I used MACE with MACE-MPA-0 to calculate the mean nearest-neighbour distance, transverse speed of sound, Poisson's ratio and shear modulus of the 8 crystals of space group C2 that contain oxygen in this table.

| crystal | mean nearest-neighbour distance (Å) | transverse speed of sound (km/s) | Poisson's ratio | shear modulus (GPa) |
|---|---|---|---|---|
| SiC3O8 | 1.392 | 5.32 | 0.115 | 82 |
| Li4C2SO5 | 1.556 | 3.25 | 0.262 | 21 |
| Al3AsP2O12 | 1.620 | 3.35 | 0.065 | 30 |
| LuYSi2O7 | 1.751 | 3.57 | 0.305 | 64 |
| NaGaSiGeO6 | 1.781 | 3.58 | 0.275 | 54 |
| Ta3NbGa4O16 | 1.950 | 3.23 | 0.316 | 77 |
| Li4ZrPbO6 | 2.109 | 2.83 | 0.285 | 43 |
| ZrHf5O2 | 2.243 | 2.26 | 0.338 | 62 |

As a rule in this table, a larger mean nearest-neighbour distance goes together with a higher Poisson's ratio. An exception is Al3AsP2O12: its mean nearest-neighbour distance is larger than that of SiC3O8 (1.620 Å against 1.392 Å), yet its Poisson's ratio is lower (0.065 against 0.115). Of all entries, ZrHf5O2 comes out with the largest mean nearest-neighbour distance (2.243 Å). The smallest mean nearest-neighbour distance is that of SiC3O8, at 1.392 Å.